GPAW calculations with PBE provided the minimum direct gap and surface energy of the 11 films that contain arsenic in the table.

| crystal | crystal structure | film | minimum direct gap (eV) | surface energy (J/m²) |
|---|---|---|---|---|
| Bi4AsTe4I(010) | C2/m | 8.7 Å | 0.47 | 0.268 |
| B6As2PN3(10-10) | P31m | 13.4 Å | 0.55 | -1.102 |
| Al2GaAs2P(100) | I-4m2 | 6.0 Å | 0.63 | 0.796 |
| Ga2InAs3(010) | Imm2 | 12.5 Å | 0.69 | 0.538 |
| AlBAs2(11-20) | R3m | 13.0 Å | 0.79 | 0.464 |
| GaIn2Sb2As(010) | Cm | 9.0 Å | 0.81 | 0.393 |
| LiGaAsI(11-20) | R3m | 6.2 Å | 0.92 | 0.358 |
| Al2In3As4P(010) | Cm | 8.4 Å | 1.27 | 0.550 |
| Al6As5P(10-10) | P31m | 18.1 Å | 1.66 | 0.655 |
| Al4As3P(010) | Cm | 4.0 Å | 2.16 | 0.594 |
| GaCuAsCl(010) | Cc | 3.9 Å | 2.21 | 0.145 |

Al2GaAs2P(100) has the highest surface energy in the table, 0.796 J/m². The lowest value, -1.102 J/m², belongs to B6As2PN3(10-10). For these crystals, the minimum direct gap and the surface energy appear unrelated.